# Table of density and lattice parameter a for crystals with the zinc-blende structure that contain germanium

For 14 crystals with the zinc-blende structure that contain germanium, the density and lattice parameter a were calculated with PET-OMat-S, using UPET, and are listed below.

```
crystal	density (g/cm³)	a (Å)
GePb	6.93	6.45
InGe	5.09	6.25
GeSn	5.30	6.21
TiGe	4.00	5.85
TaGe	8.44	5.84
GaGe	4.80	5.82
PdGe	6.60	5.65
SiGe	3.81	5.60
RhGe	6.95	5.51
RuGe	6.95	5.50
FeGe	5.29	5.44
NiGe	5.81	5.32
CoGe	5.99	5.26
GeC	5.76	4.60
```

The density and the lattice parameter a appear unrelated in these data. In the table, the density of TaGe (8.44 g/cm³) is the highest, and that of SiGe (3.81 g/cm³) the lowest.